### Crystals that contain indium: volume per atom and minimum direct gap

Here are 13 crystals that contain indium. The columns show volume per atom and minimum direct gap. These are calculated values. The method is PBE, and the program is CP2K.

```
crystal     structure  volume per atom (Å³)  minimum direct gap (eV)
Sc3AlInN5        Imm2                  11.3                     1.18
Sc2GaInN4        R-3m                  11.5                     2.27
ScGaInN3         P3m1                  11.5                     1.46
ScGaIn2O6       P-6m2                  12.7                     1.72
GaInCu2O4        P2/m                  13.0                     0.27
GaIn3O6           R-3                  13.1                     1.06
YScInN3          I4mm                  13.3                     0.67
AlGaIn2N4        Fmm2                  13.6                     0.71
Ga2InP3          Imm2                  22.7                     0.94
Al2InAs3         P3m1                  25.6                     0.60
GaIn2AsP2        Imm2                  25.7                     0.25
Al2InSb2As         Cm                  29.8                     0.35
Al5InSb6         P31m                  31.3                     0.81
```

Compare the minimum direct gap with the volume per atom. Crystals with a larger minimum direct gap mostly have a smaller volume per atom. This is a tendency, not a rule. An exception is Al5InSb6 compared with GaInCu2O4. Its minimum direct gap is larger: 0.81 eV versus 0.27 eV. Its volume per atom is larger: 31.3 Å³ versus 13.0 Å³.

Measured volumes are usually a bit smaller than those from PBE. Measured densities are correspondingly a bit higher.